I calculated gap between filled and empty levels and maximum atomic spin moment for 7 point defects in crystals that contain strontium with LAK, using VASP 6.6.1. The results are collected in the table below. Before these calculations, I had relaxed the crystal structures with r2SCAN.

\begin{tabular}{lrrrr}
\hline
crystal & crystal structure & defect & gap between filled and empty levels (eV) & max. spin moment of an atom (μB) \\
\hline
Sr3P2O8 & R-3m & Sr vacancy (6-fold site), cell of 51 atoms & 0.03 & 0.1 \\
SrMoO4 & I4\_1/a & Sr vacancy, cell of 23 atoms & 0.73 & 0.5 \\
SrHfSb2Te2 & P4mm & Hf-on-Sb antisite, cell of 24 atoms & 0.00 & 0.4 \\
SrCl2 & fluorite & Cl vacancy, cell of 23 atoms & 0.78 & 0.0 \\
SrMg2N2 & P4mm & C-doped, cell of 40 atoms & 1.02 & 0.3 \\
SrTiO3 & I4/mcm & 4.17\% N & 0.00 & 0.5 \\
SrWO4 & I4\_1/a & 12.5\% N & 1.35 & 0.6 \\
\hline
\end{tabular}

I find the largest maximum atomic spin moment for SrWO4 with 12.5% N (0.6 μB) and the smallest for the Cl vacancy in SrCl2 (0.0 μB). No clear connection between the maximum atomic spin moment and the gap between filled and empty levels shows up in these results. I separated the 4 crystals that contain oxygen from the rest. Their mean maximum atomic spin moment is 0.4 μB, that of the rest 0.2 μB.